Films with (001) faces that contain ruthenium: calculated surface energy and mean nearest-neighbour distance

The following table summarises surface energy and mean nearest-neighbour distance for 8 films with (001) faces that contain ruthenium. The values were computed in MACE at the MACE-MPA-0 level.

```json
[
  {"crystal": "PtRu2(001)", "crystal structure": "Immm", "film": "12.4 Å", "surface energy (J/m²)": 3.146, "mean nearest-neighbour distance (Å)": 2.6638},
  {"crystal": "CoRuSiGe(001)", "crystal structure": "P2_1", "film": "14.1 Å", "surface energy (J/m²)": 1.787, "mean nearest-neighbour distance (Å)": 2.3452},
  {"crystal": "TiRuO4(001)", "crystal structure": "P2_1/c", "film": "9.7 Å", "surface energy (J/m²)": 1.052, "mean nearest-neighbour distance (Å)": 1.8930},
  {"crystal": "RuP4(001)", "crystal structure": "P-1", "film": "4.7 Å", "surface energy (J/m²)": 1.291, "mean nearest-neighbour distance (Å)": 2.2422},
  {"crystal": "Mg3Ru2(001)", "crystal structure": "P4_132", "film": "3.5 Å", "surface energy (J/m²)": 1.366, "mean nearest-neighbour distance (Å)": 2.6348},
  {"crystal": "CoRu3(001)", "crystal structure": "C2/m", "film": "13.7 Å", "surface energy (J/m²)": 2.613, "mean nearest-neighbour distance (Å)": 2.5655},
  {"crystal": "Ru2SiGe(001)", "crystal structure": "P2_1", "film": "14.5 Å", "surface energy (J/m²)": 1.927, "mean nearest-neighbour distance (Å)": 2.4083},
  {"crystal": "IrRu(001)", "crystal structure": "Pmmn", "film": "9.5 Å", "surface energy (J/m²)": 3.533, "mean nearest-neighbour distance (Å)": 2.6203}
]
```

A higher surface energy mostly goes with a larger mean nearest-neighbour distance. One departure from this is found for CoRu3(001) compared with Mg3Ru2(001). The surface energy is higher for CoRu3(001) (2.613 J/m² against 1.366 J/m²), but the mean nearest-neighbour distance is smaller (2.5655 Å against 2.6348 Å). Values of the surface energy range from 1.052 J/m² for TiRuO4(001) to 3.533 J/m² for IrRu(001).